The mean nearest-neighbour distance and transverse speed of sound of 10 crystals that contain niobium were calculated with SevenNet-0, using SevenNet 0.13.0, and are collected in the table.

```
crystal     structure  mean nearest-neighbour distance (Å)  transverse speed of sound (km/s)
Hf3NbAl12       Im-3m                               2.8624                             1.911
Nb3Ni           Pm-3n                               2.6284                             2.203
Nb3Co           Pm-3n                               2.6135                             2.403
TaNbAsP          Imm2                               2.5606                             2.559
Zr2Hf2NbN5        R3m                               2.2457                             3.018
Ba3ZrNb2O9       Cmmm                               2.2448                             3.424
ZrNbPb2O6      P4/mmm                               2.2291                             2.701
Ba2NbInO6      P4/mmm                               2.2124                             3.332
TaNb5C3N3       P-62m                               2.2020                             3.128
ZrTiNbO6         P3m1                               2.1217                             3.825
```

Crystals with a higher transverse speed of sound tend to have a smaller mean nearest-neighbour distance. Comparing Ba3ZrNb2O9 with TaNb5C3N3 gives a counterexample. The transverse speed of sound of Ba3ZrNb2O9 (3.424 km/s) exceeds that of TaNb5C3N3 (3.128 km/s), while the mean nearest-neighbour distance of Ba3ZrNb2O9 (2.2448 Å) is larger than that of TaNb5C3N3 (2.2020 Å). The mean nearest-neighbour distance of Hf3NbAl12, 2.8624 Å, is the largest mean nearest-neighbour distance in the set. At the other end lies ZrTiNbO6, with 2.1217 Å.